Below are 10 crystals of space group P-6m2 with their density and formation energy. The values come from calculations with PBE, run in VASP 6.6.1.

```
crystal	density (g/cm³)	formation energy (eV/atom)
Sr2Cd5Ni5	7.048	-0.0644
Ba6MgSc	3.728	0.1732
Ti4AlCdC2	5.055	-0.6604
Be3AlBi2P	5.933	0.2567
SrSnP	4.609	-0.4998
La2ScAlO6	5.090	-3.2906
Co3Ni5Ru2	9.610	0.1029
InCu4Ge	8.246	0.1244
AgAu2Pd	14.681	-0.0561
VMoP2	6.076	-0.4818
```

No clear tendency connects the formation energy with the density in these crystals. The formation energy ranges from -3.2906 eV/atom for La2ScAlO6 to 0.2567 eV/atom for Be3AlBi2P.

PBE tends to overestimate volumes slightly. This makes densities slightly too low. Not every crystal in this list may be possible to make. The calculations do not decide this. Some exist only on paper.